Computed Fermi velocity and Poisson's ratio for a set of crystals with the Heusler structure

For each of 9 crystals with the Heusler structure, we calculated the Fermi velocity and Poisson's ratio with PBEsol, using SIESTA 5.4.2, and the results are collected in the table below.

| crystal | mean Fermi velocity (×10⁵ m/s) | Poisson's ratio |
|---|---|---|
| ZnNi2Ge | 6.2 | 0.3764 |
| MgCdAg2 | 14.0 | 0.3487 |
| ScZn2Ni | 5.2 | 0.3470 |
| TiInCu2 | 4.5 | 0.3308 |
| HfInCu2 | 7.5 | 0.3185 |
| Mg2CdAg | 12.8 | 0.3157 |
| TiAlCu2 | 5.1 | 0.3093 |
| Li2CdPb | 10.9 | 0.2620 |
| Li2LaPb | 5.9 | 0.2166 |

The Poisson's ratio ranges from 0.2166 for Li2LaPb up to 0.3764 for ZnNi2Ge. There is no obvious tendency connecting Poisson's ratio and Fermi velocity in this table, so one cannot be used to guess the other. A similar Poisson's ratio does not guarantee a similar Fermi velocity. HfInCu2 has 0.3185 and Mg2CdAg has 0.3157, yet their Fermi velocity values are 7.5 ×10⁵ m/s and 12.8 ×10⁵ m/s.